Computed effective electron mass and effective hole mass for crystals of three elements

The effective electron mass and effective hole mass of 16 crystals of three elements were computed with PBEsol+D3. GPAW 26.7.0 was used for all runs, and the table shows the results. The structures used here were relaxed with PBE+D3(BJ) before these calculations were made.

| crystal | structure | electron mass (mₑ) | hole mass (mₑ) |
|---|---|---|---|
| In2SeS | P-6m2 | 0.1 | 0.132 |
| GaIn3S4 | P3m1 | 0.1 | 0.254 |
| GaInS2 | R3m | 0.1 | 0.273 |
| GaInS2 | P-6m2 | 0.2 | 0.332 |
| Ga3SeS2 | C2/m | 0.2 | 0.307 |
| InBiSe3 | P2_1/m | 0.2 | 0.322 |
| GaIn2Se3 | C2/m | 0.2 | 0.234 |
| SnPbI4 | P2/m | 0.3 | 0.672 |
| CdSnO2 | P4mm | 0.4 | 0.708 |
| BiSbI6 | R3 | 0.5 | 1.373 |
| As4P3Cl3 | Pc | 0.5 | 1.618 |
| LiAuI4 | P2_1/c | 0.6 | 1.188 |
| Al8Se5S3 | P3m1 | 0.6 | 0.472 |
| Al4Se3S | P3m1 | 0.7 | 0.435 |
| Al2SeS | P-6m2 | 0.8 | 0.495 |
| AlBN2 | P-3m1 | 0.8 | 2.435 |

Crystals with a larger effective hole mass mostly have a larger effective electron mass as well. As4P3Cl3 and Al2SeS go against this. As4P3Cl3 has a larger effective hole mass (1.618 mₑ against 0.495 mₑ), yet its effective electron mass is smaller (0.5 mₑ against 0.8 mₑ). The mean effective hole mass is 0.338 mₑ for the 8 crystals that contain sulfur, and 1.069 mₑ for the others.